For 12 films with (100) faces, the ionisation energy, electron affinity and band gap given below were calculated with WC in SIESTA 5.4.2. Before these calculations, the geometries were relaxed with PBEsol.

| crystal | crystal structure | film | ionisation energy (eV) | electron affinity (eV) | band gap (eV) |
|---|---|---|---|---|---|
| BaCdAsF(100) | P4/nmm | 8.8 Å | 3.4 | 2.235 | 1.172 |
| Ga3Sb2As(100) | Imm2 | 4.2 Å | 4.9 | 3.683 | 1.197 |
| TaCrO4(100) | Pmn2_1 | 6.1 Å | 5.1 | 4.687 | 0.401 |
| ZnO(100) | P4_2/mnm | 5.5 Å | 5.3 | 3.548 | 1.739 |
| Al5As3P2(100) | I-4m2 | 7.9 Å | 5.4 | 4.246 | 1.106 |
| BiSbSe3(100) | Pnma | 5.8 Å | 5.4 | 4.441 | 0.931 |
| Cd3Te2Se(100) | Imm2 | 4.5 Å | 5.5 | 3.278 | 2.253 |
| SrHf2PbO6(100) | I-42m | 8.6 Å | 5.6 | 2.654 | 2.903 |
| ZnCd2SeS2(100) | Imm2 | 6.1 Å | 5.9 | 3.826 | 2.061 |
| Mg3Br4F2(100) | I4/mmm | 3.9 Å | 6.6 | 3.853 | 2.775 |
| HfTiO4(100) | C2/m | 18.1 Å | 7.0 | 3.660 | 3.383 |
| Al2O3(100) | C2/m | 5.7 Å | 7.1 | 2.950 | 4.194 |

- Ordered by band gap, the crystals fall roughly into the same order of ionisation energy.
- One departure from this trend concerns Ga3Sb2As(100) and BiSbSe3(100). Although the band gap of Ga3Sb2As(100) is larger (1.197 eV versus 0.931 eV), its ionisation energy is lower (4.9 eV versus 5.4 eV).
- Al2O3(100) has the largest band gap in the table, at 4.194 eV, and TaCrO4(100) the smallest, at 0.401 eV.
- Splitting the table into the 3 crystals that contain arsenic and the rest gives a mean band gap of 1.158 eV for the first group and 2.293 eV for the second.